Below are 10 crystals of space group C2/m that contain oxygen. The formation energy and volume per atom in the table come from MACE-MPA-0 calculations run in MACE. The mean atomic mass is given by the composition, so it does not come out of the calculations.

```
crystal    formation energy (eV/atom)  mean atomic mass (u)  volume per atom (Å³)
Zr2TiTaO8                     −3.2471                 44.94                  12.4
Hf3GeO8                       −3.1785                 61.34                  11.9
Zr2Al2O7                      −3.1683                 31.67                  13.1
Sc2Ge2O7                      −2.7059                 31.56                  12.9
Mg2ZnO3                       −2.3684                 27.00                   9.8
Ba2BiSbO6                     −2.1963                 70.14                  16.3
MgZnO2                        −2.1347                 30.42                   9.9
TaNO                          −2.0376                 70.32                  13.9
Na2IrO3                       −1.3393                 47.70                  11.8
TiC3O8                        −0.4304                 17.66                   9.8
```

There is a tendency for the mean atomic mass to be higher where the volume per atom is larger. Zr2Al2O7 has a larger volume per atom than Hf3GeO8 (13.1 Å³ vs. 11.9 Å³), yet the mean atomic mass of Zr2Al2O7 is lower: 31.67 u vs. 61.34 u.